### Computed values for point defects in crystals that contain tungsten: outward shift of the neighbours and maximum shift of a host atom

Calculations with PET-MAD-S 1.6 in UPET 0.3.1 gave the outward shift of the neighbours and maximum shift of a host atom of 6 point defects in crystals that contain tungsten. The table below shows the results.

| crystal | crystal structure | defect | mean outward shift of neighbours (Å) | max. shift of a host atom (Å) |
|---|---|---|---|---|
| CrWB8 | C2/m | B vacancy (site 2 of 4), cell of 29 atoms | 0.1 | 0.14 |
| Ta3W2 | Fmmm | Ta-on-W antisite, cell of 35 atoms | 0.0 | 0.03 |
| Nb2W2Mo | I4/mmm | W-on-Mo antisite, cell of 25 atoms | 0.0 | 0.02 |
| WMoN2 | Cmce | Mo vacancy, cell of 31 atoms | 0.0 | 0.10 |
| Ru6WMo | Amm2 | Ru-on-W antisite, −4.5% biaxial strain in the (11-20) plane, cell of 32 atoms | 0.0 | 0.02 |
| TiWSi2 | Imm2 | W vacancy, cell of 31 atoms | −0.1 | 0.18 |

Averaged over the 3 crystals that contain molybdenum, the maximum shift of a host atom is 0.05 Å. Averaged over the others, it is 0.12 Å. Knowing the maximum shift of a host atom of a crystal in this table says little about its outward shift of the neighbours.